## Table of formation energy, bulk modulus and elastic constant C33 for crystals of space group P-6m2

Below are the formation energy, bulk modulus and elastic constant C33 for 12 crystals of space group P-6m2. All values were calculated with PET-OMat-S using UPET 0.3.1.

| crystal | formation energy (eV/atom) | bulk modulus (GPa) | C33 (GPa) |
|---|---|---|---|
| Mn2In2N3Cl3 | -0.15 | 66.2 | 77.1 |
| ScCdSi | -0.25 | 71.9 | 90.2 |
| Mn6GaSn | 0.05 | 79.7 | 167.1 |
| Mn2CoCuSn2 | 0.04 | 95.5 | 161.3 |
| DyFePt4 | -0.57 | 162.8 | 303.4 |
| CoNi4Pd5 | 0.08 | 177.4 | 287.1 |
| Zr3W2N5 | -1.04 | 270.9 | 553.4 |
| NiIrRu2 | 0.08 | 275.7 | 474.3 |
| TaMoB4 | -0.51 | 286.5 | 540.5 |
| Pt3Ru3W2 | -0.18 | 290.6 | 555.6 |
| ZrTa4N5 | -1.25 | 308.2 | 703.8 |
| W3Mo2N5 | -0.29 | 352.2 | 580.3 |

ZrTa4N5 has the highest elastic constant C33 in the table, 703.8 GPa, and Mn2In2N3Cl3 the lowest, 77.1 GPa. In most cases, a crystal with a higher elastic constant C33 also has a higher bulk modulus. Compare Mn6GaSn with Mn2CoCuSn2. The elastic constant C33 of Mn6GaSn is higher (167.1 GPa against 161.3 GPa), while its bulk modulus is lower (79.7 GPa against 95.5 GPa). Grouping the crystals helps here: the 3 that contain manganese have a mean elastic constant C33 of 135.2 GPa, the rest a mean of 454.3 GPa.